The following table reports calculated formation energy and mean nearest-neighbour distance for 10 crystals that contain iridium, obtained with LDA in SIESTA 5.4.2.

```
crystal        structure  formation energy (eV/atom)  mean nearest-neighbour distance (Å)
CuIr              P4/mmm                      0.2996                               2.5933
IrAs           NiAs type                      0.0211                               2.5358
VIrSi       half-Heusler                     -0.6046                               2.4534
IrRuO4           P-42_1m                     -1.4032                               1.9282
IrSi                Pnma                     -0.7272                               2.3992
HfIrRu2O8           C2/m                     -1.9671                               1.9493
Co2IrSn3            Cmmm                     -0.1229                               2.6099
GaIrO4            I4_1md                     -1.5951                               1.9150
TaAlIr2           P4/mmm                     -0.8841                               2.6158
NiPdIr2Si4            Pm                     -0.6668                               2.3591
```

Of all entries, the mean nearest-neighbour distance is largest for TaAlIr2, at 2.6158 Å, and smallest for GaIrO4, at 1.9150 Å. The formation energy and the mean nearest-neighbour distance are positively correlated: where the formation energy is higher, the mean nearest-neighbour distance is usually larger too. This trend is not without exceptions. IrAs has a higher formation energy than TaAlIr2 (0.0211 eV/atom against -0.8841 eV/atom), yet its mean nearest-neighbour distance is smaller (2.5358 Å against 2.6158 Å).